# Distance to the site's neighbours and maximum gap near the Fermi level in niobium-doped crystals

Using PBEsol as implemented in VASP, the distance to the site's neighbours and maximum gap near the Fermi level were computed for 8 niobium-doped crystals. The table summarizes these values.

```
crystal,crystal structure,defect,mean distance to neighbours (Å),max. gap near the Fermi level (eV)
KTaO3,cubic perovskite,"Nb-doped, cell of 40 atoms",1.9931,1.957
SrTiO3,cubic perovskite,"Nb-doped, cell of 35 atoms",1.9704,1.978
Sr3Sn2O7,Cmcm,"Nb-doped, cell of 24 atoms",2.0120,2.744
NaLiTa2O6,R3,"Nb-doped, cell of 40 atoms",1.9890,3.226
ZrHf3O8,Amm2,"Nb-doped, cell of 24 atoms",2.0020,3.399
LaYTa2O8,P2,"Nb-doped, cell of 24 atoms",2.0240,3.602
YScTa2O8,P2,"Nb-doped, cell of 24 atoms",2.0046,3.747
TiSiO4,F-43m,"Nb-doped, cell of 24 atoms",1.8691,3.974
```

The largest distance to the site's neighbours in the table belongs to Nb-doped LaYTa2O8 (2.0240 Å), while Nb-doped TiSiO4 has the smallest (1.8691 Å). No clear connection between the maximum gap near the Fermi level and the distance to the site's neighbours can be seen among these crystals.